# Surface energy, band gap and mean nearest-neighbour distance in a set of films with (010) faces

The table below lists the surface energy, band gap and mean nearest-neighbour distance of 13 films with (010) faces, as calculated with optB88-vdW in CP2K.

<table>
<tr><th>crystal</th><th>crystal structure</th><th>film</th><th>surface energy (J/m²)</th><th>band gap (eV)</th><th>mean nearest-neighbour distance (Å)</th></tr>
<tr><td>CsI3(010)</td><td>Pnma</td><td>10.2 Å</td><td>0.17</td><td>1.51</td><td>3.207</td></tr>
<tr><td>RbAuI3(010)</td><td>C2/m</td><td>11.8 Å</td><td>0.24</td><td>0.63</td><td>2.897</td></tr>
<tr><td>Sc2GeTe2Se2(010)</td><td>Imm2</td><td>8.7 Å</td><td>0.41</td><td>0.71</td><td>2.688</td></tr>
<tr><td>PtI2(010)</td><td>P2_1/c</td><td>12.8 Å</td><td>0.52</td><td>0.43</td><td>2.649</td></tr>
<tr><td>TiGe2(010)</td><td>Fddd</td><td>10.7 Å</td><td>1.27</td><td>0.00</td><td>2.640</td></tr>
<tr><td>SnS(010)</td><td>Pnma</td><td>8.0 Å</td><td>0.55</td><td>1.05</td><td>2.582</td></tr>
<tr><td>Nb2AsP(010)</td><td>Imm2</td><td>6.8 Å</td><td>2.46</td><td>0.00</td><td>2.536</td></tr>
<tr><td>Al4SbAs2P(010)</td><td>Cm</td><td>8.1 Å</td><td>0.81</td><td>1.29</td><td>2.441</td></tr>
<tr><td>TiWO4(010)</td><td>Cmmm</td><td>10.3 Å</td><td>1.14</td><td>0.00</td><td>1.943</td></tr>
<tr><td>ZrTiO4(010)</td><td>P2_12_12</td><td>12.8 Å</td><td>1.42</td><td>2.69</td><td>1.924</td></tr>
<tr><td>LaCO(010)</td><td>C2/m</td><td>4.0 Å</td><td>0.98</td><td>3.56</td><td>1.923</td></tr>
<tr><td>Li2O(010)</td><td>Pnma</td><td>7.7 Å</td><td>1.03</td><td>2.44</td><td>1.896</td></tr>
<tr><td>YIrC2(010)</td><td>Amm2</td><td>11.6 Å</td><td>2.24</td><td>0.00</td><td>1.846</td></tr>
</table>

Of all the entries, CsI3(010) shows the largest mean nearest-neighbour distance (3.207 Å) and YIrC2(010) the smallest (1.846 Å). A higher surface energy is usually accompanied by a smaller mean nearest-neighbour distance in this table. Not every pair follows the trend. Nb2AsP(010), whose surface energy is higher than that of Li2O(010) (2.46 J/m² versus 1.03 J/m²), has a mean nearest-neighbour distance of 2.536 Å, which is larger than the 1.896 Å found for Li2O(010).